Lattice parameter c and mean nearest-neighbour distance across a set of crystals with the wurtzite structure that contain selenium

The table below lists the calculated lattice parameter c and mean nearest-neighbour distance of 7 crystals with the wurtzite structure that contain selenium, obtained with r2SCAN in GPAW.

```
crystal   c (Å)  mean nearest-neighbour distance (Å)
MgSe     6.8150                               2.5744
BeSe     6.0126                               2.2369
CdSe     7.0714                               2.6519
GeSe     5.8116                               2.5588
MnSe     6.8058                               2.5658
HgSe     7.1703                               2.6843
ZnSe     6.5546                               2.4465
```

Of all entries, HgSe shows the largest mean nearest-neighbour distance, 2.6843 Å, and BeSe the smallest, 2.2369 Å. There is a general trend for the lattice parameter c to be larger where the mean nearest-neighbour distance is larger. Not every crystal follows this pattern. Compare GeSe and BeSe, whose mean nearest-neighbour distance values are 2.5588 Å and 2.2369 Å, respectively. Although the mean nearest-neighbour distance of GeSe is larger, its lattice parameter c (5.8116 Å) is smaller than that of BeSe (6.0126 Å). Down the group, the mean nearest-neighbour distance increases step by step: ZnSe 2.4465 Å, CdSe 2.6519 Å, HgSe 2.6843 Å.